## Computed values of distance to the site's neighbours and substitution energy for phosphorus-doped crystals that contain selenium

The following table gives calculated values for the distance to the site's neighbours and substitution energy of 13 phosphorus-doped crystals that contain selenium. All values come from r2SCAN calculations performed in the unnamed code.

| crystal | crystal structure | defect | mean distance to neighbours (Å) | substitution energy (eV) |
|---|---|---|---|---|
| Cd2SeS | P-4m2 | P-doped, cell of 32 atoms | 2.50 | 2.427 |
| In2Se3 | – | P-doped, sheet, cell of 30 atoms | 2.61 | 2.204 |
| KNaSe | half-Heusler | P-doped, cell of 24 atoms | 3.17 | 3.518 |
| Cd3Se2S | Cm | P-doped, cell of 36 atoms | 2.51 | 2.503 |
| ScInSe2 | R3m | P-doped, cell of 28 atoms | 2.67 | 1.572 |
| In5AgSe4S4 | P-42m | P-doped, cell of 28 atoms | 2.46 | 1.729 |
| Ba3SrH6Se12N2 | P-6 | P-doped, cell of 24 atoms | 1.63 | 0.616 |
| CdCu2SnSe4 | I-42m | P-doped, cell of 32 atoms | 2.36 | 0.982 |
| Cd5Hg2Te6Se | Imm2 | P-doped, cell of 28 atoms | 2.51 | 1.531 |
| HfCu2Se3 | C2/m | P-doped, cell of 24 atoms | 2.53 | 0.983 |
| HgSe | zinc blende | P-doped, cell of 54 atoms | 2.46 | 1.293 |
| Cu2GeSe3 | Imm2 | P-doped, cell of 30 atoms | 2.23 | 0.612 |
| Ti3Se4 | P6_3/m | P-doped, cell of 28 atoms | 2.46 | 0.910 |

At the upper end of the range of distances to the site's neighbours stands P-doped KNaSe with 3.17 Å, and at the lower end P-doped Ba3SrH6Se12N2 with 1.63 Å. A larger distance to the site's neighbours is usually accompanied by a higher substitution energy in this table. An exception is P-doped HfCu2Se3 compared with P-doped In5AgSe4S4. Its distance to the site's neighbours is larger: 2.53 Å versus 2.46 Å. Its substitution energy is lower: 0.983 eV versus 1.729 eV. Although the distance to the site's neighbours of P-doped Cd2SeS (2.50 Å) is close to that of P-doped HfCu2Se3 (2.53 Å), the two differ markedly in substitution energy, with 2.427 eV and 0.983 eV. All defects considered are neutral, with energies given for atoms exchanged with the pure elements.